The table gives distance to the site's neighbours, change in volume per atom and maximum gap near the Fermi level for 12 point defects in crystals that contain oxygen, calculated with PBEsol in Quantum ESPRESSO.

| crystal | crystal structure | defect | mean distance to neighbours (Å) | change in volume (%) | max. gap near the Fermi level (eV) |
|---|---|---|---|---|---|
| GeO2 | P4_12_12 | Si-doped, cell of 24 atoms | 1.630 | -0.34 | 3.6 |
| ZrGeO4 | I4_1/a | 10% Si | 1.671 | -0.57 | 3.9 |
| LiCd5O3F5 | R3m | Ga-doped, cell of 28 atoms | 1.891 | -3.60 | 0.4 |
| YNbO4 | C2/c | 6.25% N | 1.908 | 0.79 | 2.5 |
| ZnO | zinc blende | 12.5% N | 1.923 | -0.36 | 0.5 |
| NaLiTa2O6 | R3 | W-doped, cell of 40 atoms | 1.941 | -0.02 | 2.6 |
| ZrO2 | P4_2/nmc | Hf-doped, cell of 24 atoms | 2.065 | -0.20 | 4.1 |
| TiGeO4 | Cmmm | 12.5% In | 2.096 | 2.12 | 1.3 |
| Mg2Zn3O5 | I-4m2 | 10% F | 2.131 | 2.89 | 0.9 |
| SnO2 | P4_2/mnm | Si-doped, cell of 24 atoms | 2.236 | 6.32 | 1.1 |
| Ca6PtO8 | Fm-3m | S-doped, cell of 60 atoms | 2.516 | 2.48 | 1.8 |
| Li2H2SeO5 | P2_1 | 12.5% Hg | 2.581 | 2.22 | 1.9 |

As a rule, though not in every case, the crystals with a larger change in volume per atom also have a larger distance to the site's neighbours. Si-doped GeO2 and Ga-doped LiCd5O3F5 go against this tendency. The change in volume per atom of Si-doped GeO2 is -0.34 % and that of Ga-doped LiCd5O3F5 is -3.60 %, but the distance to the site's neighbours of Si-doped GeO2, 1.630 Å, is smaller than that of Ga-doped LiCd5O3F5, 1.891 Å. Distance to the site's neighbours values of 1.908 Å for YNbO4 with 6.25% N and 2.065 Å for Hf-doped ZrO2 give another exception: the distance to the site's neighbours of YNbO4 with 6.25% N is smaller, although its change in volume per atom is larger (0.79 % against -0.20 %).